**Values of volume per atom and density in crystals of space group C222**

Below are calculated volume per atom and density for 9 crystals of space group C222. The values come from MACE-MPA-0 calculations run in MACE.

```
crystal        volume per atom (Å³)  density (g/cm³)
Zr4Ta4SiCN4                  13.978            10.05
ZrHf3O8                      14.441             7.23
Ti2SiGe3                     15.547             6.08
Al8Cu3Ag                     15.676             4.54
Al8CuPtIr2                   15.732             7.55
Sr2TiTaNi2As4                20.946             6.51
Cs3Zr3Cu2AuN6                21.088             5.67
Hf2SnO6                      24.685             4.27
ZrPb2O6                      27.045             4.10
```

A higher density mostly goes with a smaller volume per atom. Al8CuPtIr2 and Ti2SiGe3 do not follow this: Al8CuPtIr2 has the higher density (7.55 g/cm³ against 6.08 g/cm³), but its volume per atom is larger (15.732 Å³ against 15.547 Å³). Despite more volume per atom, Al8CuPtIr2 is denser than Ti2SiGe3. The mean atomic mass accounts for this: 72 u for Al8CuPtIr2, 57 u for Ti2SiGe3. In the table, ZrPb2O6 has the lowest density, 4.10 g/cm³, and Zr4Ta4SiCN4 the highest, 10.05 g/cm³.